For this table we took 10 crystals of space group R3m and ran SevenNet-0+D3(BJ) calculations in SevenNet to get their formation energy, volume per atom and density. Mean atomic mass was taken straight from the formula rather than from the calculations.

```json
[
  {"crystal": "GaInTe2", "mean atomic mass (u)": 109.94, "formation energy (eV/atom)": -0.276, "volume per atom (Å³)": 32.62, "density (g/cm³)": 5.6},
  {"crystal": "Zn5Cd2Te6S", "mean atomic mass (u)": 96.38, "formation energy (eV/atom)": -0.406, "volume per atom (Å³)": 28.63, "density (g/cm³)": 5.6},
  {"crystal": "Sb2As2Te5Se", "mean atomic mass (u)": 111.03, "formation energy (eV/atom)": -0.115, "volume per atom (Å³)": 28.34, "density (g/cm³)": 6.5},
  {"crystal": "Mg2AsBr", "mean atomic mass (u)": 50.86, "formation energy (eV/atom)": -0.810, "volume per atom (Å³)": 28.01, "density (g/cm³)": 3.0},
  {"crystal": "GaInSe2", "mean atomic mass (u)": 85.62, "formation energy (eV/atom)": -0.516, "volume per atom (Å³)": 27.27, "density (g/cm³)": 5.2},
  {"crystal": "GaInS2", "mean atomic mass (u)": 62.17, "formation energy (eV/atom)": -0.637, "volume per atom (Å³)": 23.56, "density (g/cm³)": 4.4},
  {"crystal": "Al2GaIn4P7", "mean atomic mass (u)": 57.13, "formation energy (eV/atom)": -0.295, "volume per atom (Å³)": 23.10, "density (g/cm³)": 4.1},
  {"crystal": "KNbO3", "mean atomic mass (u)": 36.00, "formation energy (eV/atom)": -2.538, "volume per atom (Å³)": 13.35, "density (g/cm³)": 4.5},
  {"crystal": "NaAsNF", "mean atomic mass (u)": 32.73, "formation energy (eV/atom)": -1.010, "volume per atom (Å³)": 12.86, "density (g/cm³)": 4.2},
  {"crystal": "ZnSnO3", "mean atomic mass (u)": 46.42, "formation energy (eV/atom)": -1.514, "volume per atom (Å³)": 12.02, "density (g/cm³)": 6.4}
]
```

When we lined up formation energy against mean atomic mass, the crystals with a higher formation energy mostly had a higher mean atomic mass too, though not in every case. One exception was Al2GaIn4P7 against GaInSe2. Al2GaIn4P7 had the higher formation energy (−0.295 eV/atom against −0.516 eV/atom), yet its mean atomic mass was lower, 57.13 u against 85.62 u.